Values of elastic constant C11, mean nearest-neighbour distance and elastic constant C44 were calculated for 16 crystals with the zinc-blende structure using PET-OMAD-S+D3(BJ) in UPET and are tabulated here.

\begin{tabular}{lrrr}
\hline
crystal & C11 (GPa) & mean nearest-neighbour distance (Å) & C44 (GPa) \\
\hline
BN & 717.8 & 1.555 & 412.1 \\
AlN & 289.1 & 1.885 & 168.0 \\
BP & 308.2 & 1.942 & 161.4 \\
BAs & 251.6 & 2.052 & 134.0 \\
CuCl & 74.7 & 2.264 & 10.8 \\
GaP & 124.4 & 2.333 & 60.1 \\
AlP & 125.1 & 2.349 & 56.5 \\
CuBr & 66.7 & 2.390 & 14.3 \\
GaAs & 102.7 & 2.427 & 50.5 \\
CdS & 75.9 & 2.499 & 23.7 \\
InP & 97.0 & 2.522 & 42.9 \\
CdSe & 66.1 & 2.606 & 20.5 \\
InAs & 78.7 & 2.611 & 34.5 \\
GaSb & 75.4 & 2.614 & 35.6 \\
AlSb & 83.2 & 2.636 & 39.8 \\
InSb & 55.0 & 2.787 & 27.3 \\
\hline
\end{tabular}

The elastic constant C44 ranges from 10.8 GPa for CuCl to 412.1 GPa for BN. Ranked by elastic constant C11, the crystals largely follow the same ranking in elastic constant C44, but the match is not exact. CuCl is an exception to this: its elastic constant C11 is higher than that of InSb (74.7 GPa against 55.0 GPa), yet its elastic constant C44 is lower (10.8 GPa against 27.3 GPa).